Computed formation energy, lattice parameter c and mean nearest-neighbour distance across crystals of the WC type

None of the values below were measured. The formation energy, lattice parameter c and mean nearest-neighbour distance of these 9 crystals of the WC type were calculated with PET-OMat-S in UPET 0.3.1.

<table>
<tr><th>crystal</th><th>formation energy (eV/atom)</th><th>c (Å)</th><th>mean nearest-neighbour distance (Å)</th></tr>
<tr><td>HfGa</td><td>-0.27</td><td>4.666</td><td>2.9419</td></tr>
<tr><td>FePd</td><td>0.00</td><td>4.320</td><td>2.6712</td></tr>
<tr><td>AlCu</td><td>-0.15</td><td>4.069</td><td>2.5884</td></tr>
<tr><td>NbS</td><td>-0.89</td><td>3.346</td><td>2.5383</td></tr>
<tr><td>FeCo</td><td>0.07</td><td>3.928</td><td>2.4114</td></tr>
<tr><td>GeC</td><td>1.57</td><td>2.792</td><td>2.2593</td></tr>
<tr><td>WN</td><td>-0.21</td><td>2.941</td><td>2.2079</td></tr>
<tr><td>MoN</td><td>-0.40</td><td>2.864</td><td>2.1873</td></tr>
<tr><td>CrN</td><td>-0.60</td><td>2.595</td><td>2.0186</td></tr>
</table>

Looking at mean nearest-neighbour distance alone, HfGa leads with 2.9419 Å, and CrN trails with 2.0186 Å. Where the mean nearest-neighbour distance is larger, the lattice parameter c is mostly larger too. NbS and FeCo go against this tendency. NbS has the larger mean nearest-neighbour distance (2.5383 Å against 2.4114 Å), yet its lattice parameter c is smaller than that of FeCo: 3.346 Å compared with 3.928 Å. Consider CrN 2.0186 Å, MoN 2.1873 Å, WN 2.2079 Å. Each step replaces one element by the one below it in the periodic table, and each step raises the mean nearest-neighbour distance.